### Table of elastic constant C44, volume per atom, elastic constant C11 and elastic constant C12 for crystals that contain strontium

This table covers 10 crystals that contain strontium. Its columns give the elastic constant C44, volume per atom, elastic constant C11 and elastic constant C12. The numbers come from r2SCAN calculations run in the unnamed code.

```
crystal                C44 (GPa)  volume per atom (Å³)  C11 (GPa)  C12 (GPa)
BaSrGe2O6 (P4/mmm)         162.6                  11.5     300.54     123.46
Sr2HfGeO6 (Fm-3m)          112.7                  12.3     341.28     111.37
Sr3TaGa3Si2O14 (P321)       55.4                  13.2     158.53      68.12
BaSrHfSnO6 (P4/nmm)         95.7                  14.0     301.49     110.32
SrCa2F6 (P-3m1)             46.7                  14.3     131.03      57.20
SrCaF4 (P4/mmm)             31.9                  14.8     129.81      61.67
SrCaS2 (P4/mmm)             31.0                  25.5     104.67      43.05
Sr3SnO (Pm-3m)              42.2                  27.3      97.07      24.63
SrMgSi (P-6m2)              19.5                  28.0      96.33      34.03
RbSr2AsBr2 (P-6m2)          13.0                  35.5      45.36      19.93
```

The elastic constant C12 and the volume per atom tend to move in opposite directions. Where the elastic constant C12 is higher, the volume per atom is usually smaller. A few crystals may not follow this. Take BaSrHfSnO6 and Sr3TaGa3Si2O14 as a counterexample. Their elastic constant C12 values are 110.32 GPa and 68.12 GPa. Their volume per atom values are 14.0 Å³ and 13.2 Å³. So BaSrHfSnO6 has the higher elastic constant C12, but its volume per atom is larger. Some crystals contain oxygen. There are 5 of them. On average, their elastic constant C12 is 87.58 GPa. For the others, the average is 43.18 GPa. Let us start with the elastic constant C12. BaSrGe2O6 has the highest elastic constant C12 in the table, at 123.46 GPa. RbSr2AsBr2 has the lowest, at 19.93 GPa.